### Calculated density of states near the Fermi level and net spin moment per atom of films that contain molybdenum

Below, 7 films that contain molybdenum are listed together with their density of states near the Fermi level and net spin moment per atom, which were obtained from PBE calculations in GPAW. The crystal structures had been relaxed with PBEsol before these calculations were made.

| crystal | crystal structure | film | DOS within 0.2 eV of the Fermi level (states/eV per atom) | net moment per atom (μB) |
|---|---|---|---|---|
| Nb2Mo3Si10(100) | – | 8 Å, Nb at the surface | 0.63 | 0.0 |
| TiWMoSi6(001) | – | 10 Å, Ti at the surface | 0.58 | 0.0 |
| V2Mo3Si10(100) | – | 8 Å, V at the surface | 0.61 | 0.2 |
| Ni3Mo2Si4(111) | – | 9 Å, Mo at the surface | 0.62 | 0.5 |
| CrMoSn4(0001) | – | 10 Å, Mo at the surface | 0.75 | 0.5 |
| MgFeCuMo(110) | P4mm | 7.5 Å | 0.76 | 0.6 |
| Fe3Co5Mo2(110) | – | 10 Å, Mo at the surface | 1.18 | 1.5 |

Of all entries, Fe3Co5Mo2(110) has the highest density of states near the Fermi level, at 1.18 states/eV per atom, while TiWMoSi6(001) has the lowest, at 0.58 states/eV per atom. Where the net spin moment per atom is larger, the density of states near the Fermi level is mostly higher too. This tendency is not followed by V2Mo3Si10(100) and Nb2Mo3Si10(100). Although V2Mo3Si10(100) has the larger net spin moment per atom (0.2 μB, compared with 0.0 μB for Nb2Mo3Si10(100)), its density of states near the Fermi level of 0.61 states/eV per atom is lower than the 0.63 states/eV per atom of Nb2Mo3Si10(100). Among the crystals, 4 contain silicon. Their mean density of states near the Fermi level is 0.61 states/eV per atom, against 0.90 states/eV per atom for the remainder.